**Crystals of space group P3m1: calculated estimated Vickers hardness and elastic constant C13**

The estimated Vickers hardness and elastic constant C13 shown here for 15 crystals of space group P3m1 were obtained by calculation, with r2SCAN as the method and GPAW as the program. The column for mean atomic mass is determined by the formula alone, not by the calculations.

```
crystal	estimated Vickers hardness (GPa)	C13 (GPa)	mean atomic mass (u)
GeSn	4.66	27	95.67
Si5Sn	8.59	37	43.19
Si3Ge	9.83	32	39.22
Si5Ge	10.05	40	35.51
Si3Sn	7.90	29	50.74
Ga3InSb3As	4.58	24	95.52
InAlSb2	4.05	24	96.33
Ga3SbP2	6.96	35	65.48
AlGaInSb3	4.38	26	96.13
AlInAs2	5.30	33	72.91
AlInAsP	5.69	36	61.92
Ga3InAsP3	6.95	36	61.48
Ga3As2P	7.53	37	65.00
AlInSbAs	4.54	27	84.62
Ga5BAs6	7.49	38	67.41
```

The mean elastic constant C13 is 27 GPa for the 5 crystals that contain antimony and 34 GPa for all the others. On the whole, crystals with a higher estimated Vickers hardness also have a higher elastic constant C13, though the pattern is not without exceptions. One exception is Si3Sn compared with AlInAsP. Although the estimated Vickers hardness of Si3Sn is higher, at 7.90 GPa against 5.69 GPa, its elastic constant C13 of 29 GPa is lower than the 36 GPa of AlInAsP.